Calculated values of the maximum zone-centre phonon frequency without LO shift and mean nearest-neighbour distance are reported for 8 crystals that contain copper. UPET 0.3.1 was used throughout, with PET-OMat-S as the method.

| crystal | structure | max. phonon at Γ, no LO shift (cm⁻¹) | mean nearest-neighbour distance (Å) |
|---|---|---|---|
| CuAg3Pd2Sn2 | Amm2 | 168.86 | 2.85 |
| In2NiCu2Au | P-6m2 | 192.57 | 2.60 |
| ScCu2 | I4/mmm | 252.08 | 2.68 |
| CoCu3 | Pmmm | 258.76 | 2.50 |
| KEuCu5Pd5 | Cmm2 | 271.54 | 2.63 |
| NaLi2CuMoSe4 | P-42m | 344.07 | 2.53 |
| Cu3AgAs4S4 | Pm | 359.40 | 2.31 |
| Al5Co3Cu4 | Cmm2 | 401.20 | 2.37 |

Among the crystals considered, Al5Co3Cu4 has the highest maximum zone-centre phonon frequency without LO shift, at 401.20 cm⁻¹, while the lowest maximum zone-centre phonon frequency without LO shift, 168.86 cm⁻¹, is obtained for CuAg3Pd2Sn2. A larger mean nearest-neighbour distance is generally accompanied by a lower maximum zone-centre phonon frequency without LO shift, although the trend is not strict. This tendency does not hold for ScCu2 and In2NiCu2Au. Although ScCu2 has the larger mean nearest-neighbour distance of the two (2.68 Å against 2.60 Å), its maximum zone-centre phonon frequency without LO shift, 252.08 cm⁻¹, is higher than that of In2NiCu2Au, 192.57 cm⁻¹.